For this report, 8 films with (111) faces that contain fluorine were studied. Their electron affinity and mean nearest-neighbour distance, as calculated with PBE in Quantum ESPRESSO, are shown in the table.

```
crystal        crystal structure                              film  electron affinity (eV)  mean nearest-neighbour distance (Å)
BaF2(111)               fluorite                            14.4 Å                   1.149                               2.6848
SrF2(111)               fluorite                             6.8 Å                   1.395                               2.4955
CaF2(111)               fluorite                            12.7 Å                   1.416                               2.3737
PbF2(111)               fluorite                             6.9 Å                   2.140                               2.4512
Cd3Br2F4(111)                  –           10 Å, Br at the surface                   5.100                               2.4618
CdF2(111)                      –            10 Å, F at the surface                   5.204                               2.3749
Cd3Cl2F4(111)                  –           10 Å, Cl at the surface                   5.332                               2.4359
Si4F(111)                      –  13 Å, H-capped, F at the surface                   5.809                               2.0676
```

- The mean nearest-neighbour distance and the electron affinity tend to move in opposite directions, so a larger mean nearest-neighbour distance usually comes with a smaller electron affinity.
- Cd3Br2F4(111) and CaF2(111) go against this tendency. Cd3Br2F4(111) has the larger mean nearest-neighbour distance of the two (2.4618 Å against 2.3737 Å), but its electron affinity (5.100 eV) is larger than that of CaF2(111) (1.416 eV).
- The 3 crystals that contain cadmium have a mean electron affinity of 5.212 eV, while the others have a mean electron affinity of 2.382 eV.